The density and lattice parameter a of 13 crystals of space group I-42m that contain tellurium were calculated with PBEsol in SIESTA 5.4.2 and are listed below.

| crystal | density (g/cm³) | a (Å) |
|---|---|---|
| CoCu2GeTe4 | 6.1 | 5.94 |
| ZnCu2GeTe4 | 5.9 | 6.06 |
| CdCu2SiTe4 | 5.9 | 6.12 |
| CdCu2GeTe4 | 5.9 | 6.21 |
| CdCu2SnTe4 | 6.1 | 6.22 |
| Li2CdGeTe4 | 4.8 | 6.28 |
| CdAu2SiTe4 | 7.1 | 6.31 |
| Mg2AlAuTe4 | 5.1 | 6.37 |
| CdAu2GeTe4 | 7.1 | 6.40 |
| CdAu2SnTe4 | 7.2 | 6.46 |
| CaCu2GeTe4 | 5.1 | 6.53 |
| NaMg2AlTe4 | 3.7 | 6.77 |
| GaIn3Te4 | 6.5 | 8.27 |

Of all entries, GaIn3Te4 has the largest lattice parameter a and CoCu2GeTe4 the smallest: 8.27 Å and 5.94 Å. The lattice parameter a does not follow the density in any clear way. In the series CdAu2SiTe4 6.31 Å, CdAu2GeTe4 6.40 Å, CdAu2SnTe4 6.46 Å, one element moves down its group, and the lattice parameter a rises at each step. Mean lattice parameter a: 6.18 Å for the 6 crystals that contain copper, 6.69 Å for the rest. The calculations say nothing about whether every one of these crystals can be made. Some have only been described on paper.